Calculated distance to the site's neighbours, maximum gap near the Fermi level and change in volume per atom of arsenic-doped crystals

Listed below are 7 arsenic-doped crystals with their distance to the site's neighbours, maximum gap near the Fermi level and change in volume per atom, as obtained from PBEsol calculations in the unnamed plane-wave code.

```json
[
  {"crystal": "PbSbS2Br", "crystal structure": "C2/m", "defect": "As-doped, cell of 30 atoms", "mean distance to neighbours (Å)": 2.811, "max. gap near the Fermi level (eV)": 0.72, "change in volume (%)": 0.2},
  {"crystal": "CsAg3S2", "crystal structure": "C2/m", "defect": "As-doped, cell of 36 atoms", "mean distance to neighbours (Å)": 2.593, "max. gap near the Fermi level (eV)": 0.29, "change in volume (%)": 0.5},
  {"crystal": "AgGaS2", "crystal structure": "I-42d", "defect": "As-doped, cell of 32 atoms", "mean distance to neighbours (Å)": 2.465, "max. gap near the Fermi level (eV)": 0.59, "change in volume (%)": 0.8},
  {"crystal": "Zn2CdS3", "crystal structure": "I-4m2", "defect": "As-doped, cell of 30 atoms", "mean distance to neighbours (Å)": 2.484, "max. gap near the Fermi level (eV)": 1.03, "change in volume (%)": 0.8},
  {"crystal": "GaP", "crystal structure": "wurtzite", "defect": "As-doped, cell of 48 atoms", "mean distance to neighbours (Å)": 2.497, "max. gap near the Fermi level (eV)": 0.65, "change in volume (%)": 0.9},
  {"crystal": "ZnP2", "crystal structure": "Pna2_1", "defect": "As-doped, cell of 24 atoms", "mean distance to neighbours (Å)": 2.369, "max. gap near the Fermi level (eV)": 1.25, "change in volume (%)": 1.1},
  {"crystal": "Al2O3", "crystal structure": "C2/m", "defect": "As-doped, cell of 60 atoms", "mean distance to neighbours (Å)": 2.378, "max. gap near the Fermi level (eV)": 2.25, "change in volume (%)": 2.7}
]
```

A larger distance to the site's neighbours mostly goes with a smaller change in volume per atom in this set. The tendency does not hold in every case. Compare As-doped GaP and As-doped AgGaS2: the former has the larger distance to the site's neighbours (2.497 Å against 2.465 Å), but its change in volume per atom is larger (0.9 % against 0.8 %). Splitting the table into the 4 crystals that contain sulfur and the rest gives a mean distance to the site's neighbours of 2.588 Å for the first group and 2.415 Å for the second. Although As-doped ZnP2 and As-doped Al2O3 are close in distance to the site's neighbours, at 2.369 Å and 2.378 Å, they differ clearly in change in volume per atom, at 1.1 % and 2.7 %.